### Table of change in volume per atom, distance to the site's neighbours and substitution energy for point defects in crystals that contain gallium

So far I have finished 8 point defects in crystals that contain gallium. The table shows their change in volume per atom, distance to the site's neighbours and substitution energy, all calculated with r2SCAN+rVV10 in the unnamed plane-wave code.

```
crystal      crystal structure                      defect  change in volume (%)  mean distance to neighbours (Å)  substitution energy (eV)
GaCuSiO4                    Cc  Pb-doped, cell of 42 atoms                   3.9                            2.362                      0.39
GaAlAs2                     Cm  Si-doped, cell of 36 atoms                  -0.3                            2.395                      1.81
Ti2GaN                P6_3/mmc  Al-doped, cell of 32 atoms                   0.2                            2.883                      0.21
Ga3Pt2                   P-3m1  Ni-doped, cell of 30 atoms                  -1.4                            2.625                      0.68
Ga6P5N                      Cm  Cd-doped, cell of 36 atoms                   1.1                            2.323                      1.07
YGa2N3                    P3m1  Mn-doped, cell of 24 atoms                   0.3                            2.011                      0.88
GaInSbAs                  Pmm2  Pb-doped, cell of 32 atoms                   2.4                            2.859                      1.10
Al4Ga2Sb5As               P3m1  Si-doped, cell of 48 atoms                   0.1                            2.624                      1.65
```

The substitution energy ranges from 0.21 eV for Al-doped Ti2GaN to 1.81 eV for Si-doped GaAlAs2. The values of change in volume per atom do not follow the substitution energy in any obvious way. The 3 crystals that contain arsenic have a mean substitution energy of 1.52 eV, while the others average 0.65 eV.

I treat the defects as neutral, with energies for atoms exchanged with the pure elements.